Crystals that contain zinc: density, Fermi velocity, density of states near the Fermi level and volume per atom

The table below lists the density, Fermi velocity, density of states near the Fermi level and volume per atom of 13 crystals that contain zinc, calculated with LDA in Quantum ESPRESSO 7.5.

```
crystal  structure  density (g/cm³)  mean Fermi velocity (×10⁵ m/s)  DOS within 0.2 eV of the Fermi level (states/eV per atom)  volume per atom (Å³)
ZnNi     CsCl type             9.33                           5.002                                                       0.56                 11.05
ZnNi        P4/mmm             9.29                           7.682                                                       0.28                 11.08
ZnSiN2       P-6m2             4.55                           5.326                                                       0.26                 11.09
ZnCu3         R-3m             9.37                          10.426                                                       0.27                 11.34
MnZn2Ni     P4/mmm             8.79                           3.912                                                       0.64                 11.54
ZnAg     CsCl type             9.93                          14.300                                                       0.23                 14.48
Li3Zn        Fm-3m             2.43                           7.509                                                       0.44                 14.75
ZnAu     CsCl type            14.75                          15.369                                                       0.22                 14.77
ZnAg3         C2/m            10.50                          11.949                                                       0.25                 15.38
ZnAu3         R-3m            17.25                          10.368                                                       0.28                 15.80
MgZn     CsCl type             4.55                          12.927                                                       0.31                 16.37
ZnSe     rock salt             6.78                           5.377                                                       0.30                 17.68
BaZn     CsCl type             5.64                           6.529                                                       0.73                 29.85
```

The highest density of states near the Fermi level in the table belongs to BaZn, at 0.73 states/eV per atom, while the lowest is that of ZnAu, at 0.22 states/eV per atom. In most cases, a higher Fermi velocity is accompanied by a lower density of states near the Fermi level. The tendency does not hold for MgZn and ZnSiN2. The Fermi velocity is 12.927 ×10⁵ m/s for MgZn and 5.326 ×10⁵ m/s for ZnSiN2, but the density of states near the Fermi level of MgZn, 0.31 states/eV per atom, is higher than the 0.26 states/eV per atom of ZnSiN2. Averaged over the 3 crystals that contain nickel, the density of states near the Fermi level is 0.49 states/eV per atom. For the others, the mean is 0.33 states/eV per atom.